Values of band gap, ionisation energy and electron affinity for films with (010) faces

For 10 films with (010) faces, the table gives the band gap, ionisation energy and electron affinity, all calculated in GPAW 26.7.0 at the LDA level. The structures used here come from an earlier relaxation with PBEsol.

| crystal | crystal structure | film | band gap (eV) | ionisation energy (eV) | electron affinity (eV) |
|---|---|---|---|---|---|
| HfO2(010) | P2_12_12 | 10.3 Å | 2.5 | 4.569 | 2.09 |
| Bi2Sb2Te3Se3(010) | C2/m | 4.2 Å | 1.2 | 4.673 | 3.44 |
| Bi2Se3(010) | Pnma | 6.2 Å | 1.0 | 4.879 | 3.88 |
| CsInSe3(010) | P2_1/c | 11.8 Å | 1.5 | 4.889 | 3.39 |
| Ga2HgSe2(010) | C2/m | 9.3 Å | 0.7 | 5.097 | 4.38 |
| Ga2AsP(010) | Cm | 17.6 Å | 1.1 | 5.226 | 4.13 |
| Ga3AsP2(010) | Cm | 17.5 Å | 0.9 | 5.321 | 4.43 |
| SrSnS3(010) | Pnma | 5.8 Å | 1.4 | 6.289 | 4.88 |
| Ge2N2O(010) | Cmc2_1 | 5.8 Å | 1.7 | 6.560 | 4.87 |
| TiO2(010) | Pbca | 4.6 Å | 3.2 | 8.406 | 5.17 |

There is a general tendency here: the electron affinity is mostly larger where the ionisation energy is higher. CsInSe3(010) doesn't follow this tendency: its ionisation energy is higher than that of Bi2Sb2Te3Se3(010) (4.889 eV against 4.673 eV), yet its electron affinity is smaller (3.39 eV against 3.44 eV). The largest electron affinity in the table belongs to TiO2(010), at 5.17 eV, and the smallest electron affinity belongs to HfO2(010), at 2.09 eV.